Calculated minimum direct gaps of crystals of space group I-42d

Here we look at 8 crystals of space group I-42d. Their minimum direct gaps were calculated with GLLB-SC, using GPAW, and are collected in the table. These calculations start from structures that had already been relaxed with HSE06. The mean atomic mass is taken from the formula, not computed in the calculations.

| crystal | minimum direct gap (eV) | mean atomic mass (u) |
|---|---|---|
| AlCuTe2 | 2.42 | 86 |
| AlAgSe2 | 2.58 | 73 |
| SnS2 | 3.76 | 61 |
| CuBSe2 | 2.69 | 58 |
| SnO2 | 5.25 | 50 |
| GeS2 | 4.46 | 46 |
| AlCuS2 | 3.81 | 39 |
| SiO2 | 10.30 | 20 |

On the whole, the mean atomic mass decreases as the minimum direct gap increases. Check SnO2 and AlCuS2 for yourself. SnO2 has the larger minimum direct gap (5.25 eV, against 3.81 eV for AlCuS2), yet its mean atomic mass (50 u) is higher than that of AlCuS2 (39 u). Of the crystals in the table, SiO2 has the largest minimum direct gap, 10.30 eV, and AlCuTe2 the smallest, 2.42 eV. A mean minimum direct gap of 2.94 eV is found for the 3 crystals that contain aluminium, and one of 5.29 eV for the rest.